**Exercise: gap between filled and empty levels and maximum atomic spin moment for point defects in crystals that contain oxygen**

The table holds calculated gap between filled and empty levels and maximum atomic spin moment for 15 point defects in crystals that contain oxygen. The method was MS2, and the program was VASP. The crystal structures were relaxed beforehand with r2SCAN.

\begin{tabular}{lrrrr}
\hline
crystal & crystal structure & defect & gap between filled and empty levels (eV) & max. spin moment of an atom (μB) \\
\hline
Zr3HfO8 & Pmm2 & 6.25\% N & 1.90 & 0.54 \\
ZrSiO4 & C2 & 25\% Ga & 1.54 & 0.43 \\
Na4SeSO8 & F222 & Na interstitial, cell of 29 atoms & 1.30 & 0.29 \\
Na2SO4 & Fddd & Pt-doped, cell of 28 atoms & 1.26 & 0.76 \\
CaSeO4 & I4\_1/a & Se vacancy, cell of 23 atoms & 1.24 & 0.49 \\
SiO2 & P4\_12\_12 & 25\% Sb & 0.78 & 0.23 \\
MgZn2O3 & R3 & Cu-doped, cell of 24 atoms & 0.65 & 0.71 \\
MgZn2CdO4 & Amm2 & Ag-doped, cell of 32 atoms & 0.51 & 0.34 \\
MgCr4CoO8 & F-43m & 6.25\% N & 0.43 & 2.86 \\
ScAl2InO6 & R3 & Al vacancy (site 2 of 2), cell of 39 atoms & 0.23 & 0.51 \\
MgZnO2 & R-3m & Li-doped, cell of 32 atoms & 0.00 & 0.13 \\
LaTiNO2 & I2\_12\_12\_1 & 25\% Cl & 0.00 & 0.48 \\
LiVMnO4 & Cmcm & 12.5\% N & 0.00 & 4.00 \\
Mg2GeO4 & spinel & Mg vacancy, cell of 27 atoms & 0.00 & 0.35 \\
Ba2HfTiO6 & Fm-3m & V-doped, cell of 40 atoms & 0.00 & 0.97 \\
\hline
\end{tabular}

There is no clear connection between the gap between filled and empty levels and the maximum atomic spin moment in these data.